For 9 crystals of space group P2_1/m that contain oxygen, the formation energies were calculated with PBEsol, using GPAW, and are listed in the table. The column for mean atomic mass needs no calculation, since the formula determines it.

```
crystal	formation energy (eV/atom)	mean atomic mass (u)
Ag2SiSnCO7	-1.4293	41
TaNbO5	-2.7885	51
PbSeO3	-1.0553	67
NaAsH4O5	-1.2962	17
MoTeO6	-1.3702	40
PbSO3	-1.3422	57
CsKPbO3	-1.2943	71
PbTeO3	-1.1455	77
CdPbO2	-0.9372	88
```

Of all entries, TaNbO5 shows the lowest formation energy, -2.7885 eV/atom, while CdPbO2 shows the highest, -0.9372 eV/atom. In most cases, a crystal whose mean atomic mass is higher also has a higher formation energy. For TaNbO5 and NaAsH4O5, the relation is reversed. The mean atomic mass of TaNbO5 is higher (51 u against 17 u), but its formation energy is lower (-2.7885 eV/atom against -1.2962 eV/atom). Consider PbSO3 -1.3422 eV/atom, PbSeO3 -1.0553 eV/atom, PbTeO3 -1.1455 eV/atom. A single element moves down its group, yet the formation energy does not change in one direction only.